### Crystals that contain tantalum and their shear modulus and product of resistivity and mean free path

For 9 crystals that contain tantalum, shear modulus and product of resistivity and mean free path were calculated with the unnamed code at the PBEsol level, and the results are collected below.

```
crystal    structure  shear modulus (GPa)  resistivity × mean free path (×10⁻¹⁶ Ω m²)
TiTaW2       Heusler                   70                                        4.67
Ta3W          P4/mmm                   73                                        5.13
TiTaWC3         Imm2                  225                                        8.12
TiTaWC3         I4mm                  218                                        9.42
HfTa3Si2        Fmm2                  130                                       14.24
TiTa3Ru2      P4/mmm                   65                                       14.38
Ta2CuRu         P4mm                   92                                       14.50
ZrTaVN3          P-6                  153                                       19.13
TaWSi2Ge2     P4/mmm                  155                                       21.63
```

No clear connection between shear modulus and product of resistivity and mean free path appears in these results. Ranked by shear modulus, TiTaWC3 (Imm2) stands at the top with 225 GPa and TiTa3Ru2 at the bottom with 65 GPa.